The table lists outward shift of the neighbours and maximum shift of a host atom for 13 zirconium vacancies. All values were calculated with MACE-MPA-0 in MACE.

| crystal | crystal structure | defect | mean outward shift of neighbours (Å) | max. shift of a host atom (Å) |
|---|---|---|---|---|
| Zr2Hf2N3 | R3m | Zr vacancy (3-fold site), −0.8% biaxial strain in the (0001) plane, cell of 27 atoms | 0.025 | 0.07 |
| ZrRuP | P-62m | Zr vacancy, cell of 26 atoms | −0.023 | 0.26 |
| ZrMoN2 | P-6m2 | Zr vacancy, cell of 35 atoms | 0.052 | 0.09 |
| ZrNi2 | cubic Laves | Zr vacancy, cell of 23 atoms | −0.075 | 0.60 |
| ZrBe5 | P6/mmm | Zr vacancy, cell of 53 atoms | −0.030 | 0.21 |
| Zr2HfSiO8 | I-4 | Zr vacancy (4-fold site), cell of 23 atoms | 0.121 | 0.26 |
| ZrP2 | Pnma | Zr vacancy, cell of 23 atoms | −0.066 | 0.23 |
| Zr3Sn | Pm-3n | Zr vacancy, cell of 31 atoms | −0.004 | 0.27 |
| Zr2Hf3N5 | R-3m | Zr vacancy, cell of 29 atoms | 0.047 | 0.07 |
| ZrSiC2 | P3m1 | Zr vacancy (site 2 of 3), cell of 35 atoms | 0.484 | 0.63 |
| ZrHfTeS3 | – | Zr vacancy, sheet, cell of 35 atoms | 0.156 | 0.43 |
| Zr2HfSnS8 | C2/m | Zr vacancy, cell of 23 atoms | −0.197 | 0.97 |
| Zr2Hf3CN4 | Cm | Zr vacancy (next to 6 N), cell of 29 atoms | 0.077 | 0.09 |

The outward shift of the neighbours of the Zr vacancy in ZrSiC2 is 0.484 Å, the largest here. The outward shift of the neighbours of the Zr vacancy in Zr2HfSnS8 is −0.197 Å, the smallest here. The outward shift of the neighbours does not follow the maximum shift of a host atom in any clear way in these data.